Band gaps for a set of crystals that contain selenium

We calculated the band gaps of 17 crystals that contain selenium with HSE06. The calculations used the unnamed code. The table gives the results. Structural relaxation was done separately, with r2SCAN. Unlike the other columns, the mean atomic mass needs no calculation. The formula gives it.

| crystal | band gap (eV) | mean atomic mass (u) |
|---|---|---|
| Cd3HgSe4 (R-3m) | 0.00 | 106.71 |
| Mg5Hg2Te6Se (Imm2) | 1.95 | 97.66 |
| Cu2HgSnSe4 (I-42m) | 0.31 | 95.28 |
| PbSeS (P4/mbm) | 0.35 | 106.08 |
| ZnSe (P4_2/mnm) | 2.55 | 72.18 |
| MgCu2SnSe4 (I-42m) | 0.96 | 73.25 |
| Al2CuAsSe2 (I-4m2) | 1.84 | 58.40 |
| HgPb2TeSe2 (Immm) | 0.00 | 150.09 |
| ZnCdSe2 (P3m1) | 1.68 | 83.93 |
| In2CuAsSe2 (I-4m2) | 0.48 | 87.67 |
| AlCuSe2 (P6_3/mmc) | 1.83 | 62.12 |
| PbSeS (P4/nbm) | 0.36 | 106.08 |
| Hg5Se4S (R3m) | 0.00 | 135.09 |
| Sn4Se7S (C2) | 2.26 | 88.31 |
| Zn3Hg2SeS4 (R3m) | 1.28 | 80.45 |
| Mg2TeSe (P4/mmm) | 1.43 | 63.80 |
| Li2YSbSe4 (P2/m) | 1.60 | 67.55 |

The band gap largely runs against the mean atomic mass. Crystals with a higher mean atomic mass mostly show a smaller band gap. Mg5Hg2Te6Se and MgCu2SnSe4 go against this trend. The mean atomic mass of Mg5Hg2Te6Se is higher (97.66 u against 73.25 u). Yet its band gap is larger: 1.95 eV against 0.96 eV. Sn4Se7S and Mg2TeSe also break the trend. Sn4Se7S has the higher mean atomic mass (88.31 u vs. 63.80 u), yet its band gap is larger than that of Mg2TeSe (2.26 eV vs. 1.43 eV). In2CuAsSe2 and Sn4Se7S nearly match in mean atomic mass: 87.67 u against 88.31 u. In band gap they do not: 0.48 eV against 2.26 eV. For the 3 crystals that contain lead, the band gap averages 0.24 eV. The remaining crystals average 1.30 eV.